Here we look at 10 crystals that contain arsenic. For each one, the table gives the density, density of states near the Fermi level and mean nearest-neighbour distance, calculated with r2SCAN using VASP.

| crystal | structure | density (g/cm³) | DOS within 0.2 eV of the Fermi level (states/eV per atom) | mean nearest-neighbour distance (Å) |
|---|---|---|---|---|
| MnFeAs | P-62m | 7.844 | 0.369 | 2.43 |
| NbAs | P6_3/mmc | 7.803 | 0.571 | 2.63 |
| Y2TaAs3O | Immm | 6.686 | 0.099 | 2.47 |
| SrCo2As2 | I4/mmm | 6.517 | 0.515 | 2.50 |
| SrCu2As2 | I4/mmm | 6.369 | 0.343 | 2.63 |
| AlIn2AsN2 | Imm2 | 5.772 | 0.018 | 2.07 |
| In2BSbAs2 | I-4m2 | 5.672 | 0.174 | 2.47 |
| LiSn2As2 | R-3m | 5.515 | 0.294 | 2.72 |
| LaAl2As2 | P-3m1 | 5.024 | 0.575 | 2.63 |
| Ca4SnAs | I4mm | 3.294 | 0.895 | 3.11 |

There is a tendency here: a higher density of states near the Fermi level usually goes along with a larger mean nearest-neighbour distance. SrCo2As2 and LiSn2As2 go against this. With 0.515 states/eV per atom, SrCo2As2 has the higher density of states near the Fermi level (for LiSn2As2 it is 0.294 states/eV per atom), but the mean nearest-neighbour distance of SrCo2As2, 2.50 Å, is smaller than that of LiSn2As2, 2.72 Å. The mean nearest-neighbour distance runs from 2.07 Å for AlIn2AsN2 up to 3.11 Å for Ca4SnAs.